## Worked example: density, formation energy, lattice parameter a and density of states near the Fermi level of crystals of space group P3m1 that contain phosphorus

The table below lists the calculated density, formation energy, lattice parameter a and density of states near the Fermi level of 11 crystals of space group P3m1 that contain phosphorus, obtained with PBEsol in the unnamed plane-wave code.

```
crystal    density (g/cm³)  formation energy (eV/atom)  a (Å)  DOS within 0.2 eV of the Fermi level (states/eV per atom)
HfMoPC                9.82                     −0.5417  3.119                                                        0.4
TaVMoP3               8.21                     −0.8914  3.201                                                        0.4
TiTaMoP3              7.81                     −0.9818  3.228                                                        0.4
TaNbMoP3              8.52                     −0.9491  3.260                                                        0.4
Al3PN2                2.94                     −0.8699  3.292                                                        0.1
AlB2AsP2              3.54                     −0.0960  3.344                                                        0.2
Ga3PN2                5.30                     −0.2893  3.384                                                        0.1
In3PN2                6.06                      0.0834  3.701                                                        0.1
AlGaAsP3              3.54                     −0.1382  4.105                                                        0.2
Ga3Sb2P               5.22                     −0.1490  4.168                                                        0.0
Li3Ag3AsP             5.74                     −0.3251  4.387                                                        0.1
```

Of all entries, Li3Ag3AsP shows the largest lattice parameter a (4.387 Å), while HfMoPC shows the smallest (3.119 Å). Density of states near the Fermi level and lattice parameter a tend to move in opposite directions here, a higher density of states near the Fermi level mostly coming with a smaller lattice parameter a. AlGaAsP3 runs against this trend. Its density of states near the Fermi level is higher than that of Al3PN2 (0.2 states/eV per atom against 0.1 states/eV per atom), yet its lattice parameter a is larger (4.105 Å against 3.292 Å).